This table gives effective electron mass, minimum direct gap and mean nearest-neighbour distance for 15 crystals of three elements. Calculations done in VASP 6.6.1 at the r2SCAN+D3(BJ) level. Mean atomic mass is not a calculated result. It follows from the formula.

\begin{tabular}{lrrrr}
\hline
crystal & electron mass (mₑ) & minimum direct gap (eV) & mean nearest-neighbour distance (Å) & mean atomic mass (u) \\
\hline
MgZnCl4 (P-4m2) & 0.451 & 4.8 & 2.307 & 38.6 \\
Hf2Se3S (Pm) & 0.496 & 1.1 & 2.597 & 104.3 \\
InSbSe3 (R3m) & 0.196 & 0.8 & 2.756 & 94.7 \\
KBiO2 (R-3m) & 0.362 & 2.1 & 2.507 & 70.0 \\
BiTeF (P6\_3mc) & 0.290 & 1.7 & 2.693 & 118.5 \\
Mo4Se7S (P3m1) & 0.671 & 1.0 & 2.506 & 80.7 \\
Bi3SbTe6 (Pm) & 0.123 & 0.6 & 3.059 & 151.4 \\
In2Ge2O7 (Fd-3m) & 0.224 & 2.2 & 1.944 & 44.3 \\
ZnSnO2 (P4/nmm) & 0.360 & 1.6 & 2.057 & 54.0 \\
Al3SbAs2 (P3m1) & 0.214 & 0.8 & 2.494 & 58.8 \\
ScInTe3 (P3m1) & 0.472 & 0.8 & 2.806 & 108.5 \\
Mg3H4O5 (P-3m1) & 0.451 & 4.9 & 1.333 & 13.1 \\
Si3GeS8 (I-42m) & 0.583 & 1.8 & 2.150 & 34.4 \\
MgSn5O6 (Cm) & 0.330 & 1.5 & 2.110 & 59.5 \\
GeSn3S8 (P2/m) & 0.575 & 1.4 & 2.500 & 57.1 \\
\hline
\end{tabular}

For mean nearest-neighbour distance, Bi3SbTe6 is at the top with 3.059 Å and Mg3H4O5 at the bottom with 1.333 Å. Mean nearest-neighbour distance and mean atomic mass tend to rise together here. There are exceptions. One case that does not fit: MgZnCl4 against ZnSnO2. The mean nearest-neighbour distance of MgZnCl4 is larger (2.307 Å against 2.057 Å). Its mean atomic mass is lower (38.6 u against 54.0 u). Same for Si3GeS8 and In2Ge2O7. Si3GeS8 has the larger mean nearest-neighbour distance, 2.150 Å against 1.944 Å. Its mean atomic mass of 34.4 u is still lower than the 44.3 u of In2Ge2O7.